### Density and Poisson's ratio for crystals that contain platinum

The table below lists the density and Poisson's ratio of 11 crystals that contain platinum. All values were calculated with r2SCAN in the unnamed code.

| crystal | structure | density (g/cm³) | Poisson's ratio |
|---|---|---|---|
| Al5Co4Pt | P4/mmm | 7.90 | 0.2476 |
| Sc2PdPtSb2 | P-4m2 | 8.24 | 0.2937 |
| Y3ScPt4Bi4 | P-43m | 10.87 | 0.2974 |
| Cr2Pd3Pt3 | Fmmm | 14.23 | 0.3227 |
| La4Pt4Bi3Sb | P-43m | 10.47 | 0.3276 |
| Pt5Rh3 | I4/mmm | 18.14 | 0.3428 |
| TaPt4 | I4/m | 20.49 | 0.3436 |
| LaPtSb | P-6m2 | 9.85 | 0.3546 |
| PdPt3Te7Se | P1 | 9.62 | 0.3563 |
| ThPt | Cmcm | 14.38 | 0.4029 |
| Pd3PtSe8 | R-3 | 7.86 | 0.4278 |

The highest Poisson's ratio belongs to Pd3PtSe8 (0.4278), and the lowest to Al5Co4Pt (0.2476). In this table, the density and the Poisson's ratio are not related in any clear way. A similar density does not mean a similar Poisson's ratio: Cr2Pd3Pt3 and ThPt have 14.23 g/cm³ and 14.38 g/cm³, but 0.3227 and 0.4029.